For 12 crystals of 5 elements, the shear moduli were calculated with MACE-MPA-0 using MACE 0.3.16. The values are given below. No calculation is needed for the mean atomic mass, which is fixed by the formula of each crystal.

| crystal | structure | shear modulus (GPa) | mean atomic mass (u) |
|---|---|---|---|
| MnFeNiPdPt4 | Amm2 | 86.95 | 132 |
| HfTa2NbGa2Co6 | P3m1 | 62.30 | 94 |
| Zr12AlInCo2Sb2 | P-6 | 47.28 | 89 |
| La4MnFeRu2Si4 | I-42m | 28.61 | 82 |
| Al2Ga2In4SbAs7 | Amm2 | 24.67 | 81 |
| BaLiAgGeSe4 | I-4 | 14.85 | 80 |
| Si2Ge3SnPbC | Pmm2 | 10.12 | 76 |
| Ba2SrZrSn2O9 | P3m1 | 82.31 | 56 |
| Ti2Al6Co2NiCu | Pmm2 | 64.72 | 41 |
| KNaTaAsO6 | F-43m | 121.03 | 41 |
| Sc2AlGa3P3N3 | Cm | 35.25 | 38 |
| SiGeCSO | Cc | 32.01 | 32 |

The values of shear modulus show no clear dependence on mean atomic mass here. A mean shear modulus of 18.99 GPa is obtained for the 3 crystals that contain germanium, compared with 61.46 GPa for the others. Of all entries, KNaTaAsO6 has the highest shear modulus, at 121.03 GPa, while Si2Ge3SnPbC has the lowest shear modulus, at 10.12 GPa.